## Computed values of density, mean nearest-neighbour distance and band gap for crystals that contain zirconium

This table records the density, mean nearest-neighbour distance and band gap calculated for 8 crystals that contain zirconium. GPAW was used with r2SCAN+D3(BJ) throughout.

| crystal | structure | density (g/cm³) | mean nearest-neighbour distance (Å) | band gap (eV) |
|---|---|---|---|---|
| ZrCl3 | P6_3/mcm | 3.16 | 2.5409 | 0.000 |
| ZrMoS4 | P-6m2 | 4.37 | 2.4881 | 0.000 |
| ZrTaSe4 | P-3m1 | 6.90 | 2.6391 | 0.000 |
| Zr2TiSe6 | C2/m | 5.37 | 2.6140 | 0.240 |
| ZrSeS | R3m | 4.69 | 2.6206 | 0.381 |
| ZrSnSe2S2 | P3m1 | 4.94 | 2.6137 | 0.877 |
| ZrSeS | C2/m | 4.65 | 2.5939 | 0.884 |
| Zr2Hf3S10 | C2/m | 5.12 | 2.5445 | 1.230 |

Crystals with a larger mean nearest-neighbour distance mostly had a higher density as well. ZrSeS (R3m) and Zr2Hf3S10 went against this. With a mean nearest-neighbour distance of 2.6206 Å, ZrSeS (R3m) exceeded Zr2Hf3S10, at 2.5445 Å, yet the density of ZrSeS (R3m) was 4.69 g/cm³ and thus lower than the 5.12 g/cm³ of Zr2Hf3S10. No crystal in the table had a mean nearest-neighbour distance above that of ZrTaSe4, which was 2.6391 Å, or below that of ZrMoS4, which was 2.4881 Å. A pair with nearly equal mean nearest-neighbour distance was ZrCl3, at 2.5409 Å, and Zr2Hf3S10, at 2.5445 Å. The density was 3.16 g/cm³ for the first and 5.12 g/cm³ for the second.